Using SIESTA, PBEsol calculations were carried out for 13 crystals of the NiAs type. The table holds their calculated minimum optical phonon frequency and formation energy. Unlike the other columns, the mean atomic mass came from the formula rather than from the calculations.

```
crystal  min. optical phonon at Γ (cm⁻¹)  formation energy (eV/atom)  mean atomic mass (u)
CoS                                110.3                      −0.516                    45
PtSn                                79.9                      −0.514                   157
RhB                                217.3                      −0.453                    57
CoB                                294.6                      −0.369                    35
PtSb                                64.7                      −0.329                   158
NiSe                               119.4                      −0.197                    69
PtBi                                76.4                      −0.162                   202
CoSe                               109.6                      −0.064                    69
AlCu                               158.4                      −0.006                    45
AuHg                                67.7                       0.079                   199
CoTe                               105.0                       0.090                    93
FeTe                               120.6                       0.153                    92
TiCu                               122.9                       0.427                    56
```

Crystals with a higher minimum optical phonon frequency mostly had a lower mean atomic mass. RhB (minimum optical phonon frequency 217.3 cm⁻¹, mean atomic mass 57 u) and CoS (minimum optical phonon frequency 110.3 cm⁻¹, mean atomic mass 45 u) did not fit: the crystal with the higher minimum optical phonon frequency had the higher mean atomic mass. The series CoS 110.3 cm⁻¹, CoSe 109.6 cm⁻¹, CoTe 105.0 cm⁻¹ differed in one element only, taken down a group, and the minimum optical phonon frequency dropped at each step. Of all entries, CoB gave the highest minimum optical phonon frequency (294.6 cm⁻¹) and PtSb the lowest (64.7 cm⁻¹). For the 3 entries that contain platinum, the mean minimum optical phonon frequency came to 73.7 cm⁻¹. For the others it came to 142.6 cm⁻¹.